## Calculated work function and density of states near the Fermi level of films with (100) faces

Here we compare 14 films with (100) faces. For each one the table gives the work function and density of states near the Fermi level. The values come from PBE calculations in SIESTA. Before these calculations we relax all structures with PBEsol.

```json
[
  {"crystal": "CuAg2Sn(100)", "crystal structure": "Pmn2_1", "film": "9.2 Å", "work function (eV)": 4.38, "DOS within 0.2 eV of the Fermi level (states/eV per atom)": 0.25},
  {"crystal": "LaC2(100)", "crystal structure": "I4/mmm", "film": "7.8 Å", "work function (eV)": 2.67, "DOS within 0.2 eV of the Fermi level (states/eV per atom)": 0.34},
  {"crystal": "Ni2SiGe(100)", "crystal structure": "P2_1", "film": "9.2 Å", "work function (eV)": 4.46, "DOS within 0.2 eV of the Fermi level (states/eV per atom)": 0.38},
  {"crystal": "Al4CuIr(100)", "crystal structure": "I422", "film": "9.0 Å", "work function (eV)": 4.06, "DOS within 0.2 eV of the Fermi level (states/eV per atom)": 0.40},
  {"crystal": "NiPdSiGe(100)", "crystal structure": "Pmn2_1", "film": "6.9 Å", "work function (eV)": 4.40, "DOS within 0.2 eV of the Fermi level (states/eV per atom)": 0.41},
  {"crystal": "NbVO4(100)", "crystal structure": "I-4m2", "film": "3.9 Å", "work function (eV)": 4.52, "DOS within 0.2 eV of the Fermi level (states/eV per atom)": 0.43},
  {"crystal": "NiCu2Sn(100)", "crystal structure": "Pmn2_1", "film": "8.5 Å", "work function (eV)": 4.49, "DOS within 0.2 eV of the Fermi level (states/eV per atom)": 0.48},
  {"crystal": "CoNiIrSi6(100)", "crystal structure": "Imm2", "film": "3.8 Å", "work function (eV)": 4.57, "DOS within 0.2 eV of the Fermi level (states/eV per atom)": 0.53},
  {"crystal": "TaMoSi2Ge2(100)", "crystal structure": "C2/m", "film": "12.2 Å", "work function (eV)": 4.09, "DOS within 0.2 eV of the Fermi level (states/eV per atom)": 0.57},
  {"crystal": "SrAl4(100)", "crystal structure": "I4/mmm", "film": "4.4 Å", "work function (eV)": 3.29, "DOS within 0.2 eV of the Fermi level (states/eV per atom)": 0.59},
  {"crystal": "ZrHfCu(100)", "crystal structure": "I4mm", "film": "9.5 Å", "work function (eV)": 3.01, "DOS within 0.2 eV of the Fermi level (states/eV per atom)": 0.95},
  {"crystal": "ZrTaN(100)", "crystal structure": "P4/nmm", "film": "6.2 Å", "work function (eV)": 3.29, "DOS within 0.2 eV of the Fermi level (states/eV per atom)": 1.02},
  {"crystal": "FeCo(100)", "crystal structure": "Cmmm", "film": "5.6 Å", "work function (eV)": 3.71, "DOS within 0.2 eV of the Fermi level (states/eV per atom)": 1.08},
  {"crystal": "V2Ga5(100)", "crystal structure": "P4/mbm", "film": "4.4 Å", "work function (eV)": 4.14, "DOS within 0.2 eV of the Fermi level (states/eV per atom)": 1.17}
]
```

V2Ga5(100) has the highest density of states near the Fermi level in the table, at 1.17 states/eV per atom. CuAg2Sn(100) has the lowest, at 0.25 states/eV per atom. The density of states near the Fermi level neither rises nor falls in any clear way with the work function here.